## Computed maximum zone-centre phonon frequency without LO shift and elastic constant C13 for a set of crystals of space group P4/mmm that contain platinum

The 16 crystals of space group P4/mmm that contain platinum considered here were each calculated with EAM, using LAMMPS, and their maximum zone-centre phonon frequency without LO shift and elastic constant C13 are collected in the table.

| crystal | max. phonon at Γ, no LO shift (cm⁻¹) | C13 (GPa) |
|---|---|---|
| PdPt | 194 | 241.1 |
| Fe2CoPt5 | 227 | 220.6 |
| FePt | 232 | 193.7 |
| Fe5Pd4Pt | 242 | 162.6 |
| FeCo6Pt7 | 244 | 209.0 |
| Co3PdPt2 | 251 | 194.4 |
| Fe6CoPt5 | 258 | 186.2 |
| AlCuPt6 | 277 | 221.1 |
| Co9PdPt2 | 278 | 169.6 |
| Co2NiPt | 282 | 178.6 |
| Ni6PdPt | 285 | 164.6 |
| Fe4CoNi2Pt | 294 | 146.5 |
| Fe6Ni5Pt | 298 | 135.1 |
| Fe2Ni5Pt | 301 | 153.7 |
| Fe5Ni2Pt3 | 302 | 173.9 |
| CoNi9Pt2 | 305 | 172.6 |

In the majority of cases, the crystals of higher elastic constant C13 are those of lower maximum zone-centre phonon frequency without LO shift. An exception is Co2NiPt. Its elastic constant C13 (178.6 GPa) is higher than that of Fe5Pd4Pt (162.6 GPa), yet its maximum zone-centre phonon frequency without LO shift, 282 cm⁻¹, is higher than the 242 cm⁻¹ of Fe5Pd4Pt. The comparison of AlCuPt6 with FePt gives a further exception. With 221.1 GPa, the elastic constant C13 of AlCuPt6 is higher than the 193.7 GPa of FePt, whereas the maximum zone-centre phonon frequency without LO shift of AlCuPt6, at 277 cm⁻¹, is higher than that of FePt, at 232 cm⁻¹. Although Fe2CoPt5 and AlCuPt6 are close in elastic constant C13, at 220.6 GPa and 221.1 GPa, their maximum zone-centre phonon frequency without LO shift differs markedly, being 227 cm⁻¹ and 277 cm⁻¹ respectively. Among the crystals in the table, CoNi9Pt2 has the highest maximum zone-centre phonon frequency without LO shift, at 305 cm⁻¹, and PdPt has the lowest maximum zone-centre phonon frequency without LO shift, at 194 cm⁻¹. Crystals that contain nickel, 7 in number, show a mean maximum zone-centre phonon frequency without LO shift of 295 cm⁻¹, while the others show 245 cm⁻¹.